## Calculated density, formation energy and volume per atom of crystals of space group Imm2

The density, formation energy and volume per atom in this table belong to 16 crystals of space group Imm2 and result from calculations with MACE-MPA-0 in MACE.

```
crystal	density (g/cm³)	formation energy (eV/atom)	volume per atom (Å³)
Al5As2P3	2.892	-0.57	21.68
Al3Sb2P	3.753	-0.28	26.21
Si6Ge3Sn2C5	4.562	0.38	15.56
In5AsP4	4.714	-0.24	27.23
ZrSi3Ge5Pb	5.004	0.20	24.75
Al2InSbN2	5.073	-0.58	17.38
MgCdSn2O4	5.116	-1.53	17.78
GaB2As3	5.319	0.05	16.45
Zn2CdHg2S5	5.582	-0.49	23.94
Al2In3N5	5.744	-0.51	13.54
SbAsTe2Se	6.280	0.01	28.07
NiPtRuSi6	6.445	-0.39	14.98
Ge3Sn3N8	6.866	0.10	11.85
Cd2ReC2	7.758	0.92	18.62
TiMo3CN	8.127	-0.38	12.32
Hf2AlC	10.540	-0.22	15.60
```

This set of crystals shows no clear link between density and formation energy. The formation energy ranges from -1.53 eV/atom for MgCdSn2O4 up to 0.92 eV/atom for Cd2ReC2.

Calculations like these leave open whether every crystal in the list can be made, and some of them exist only on paper.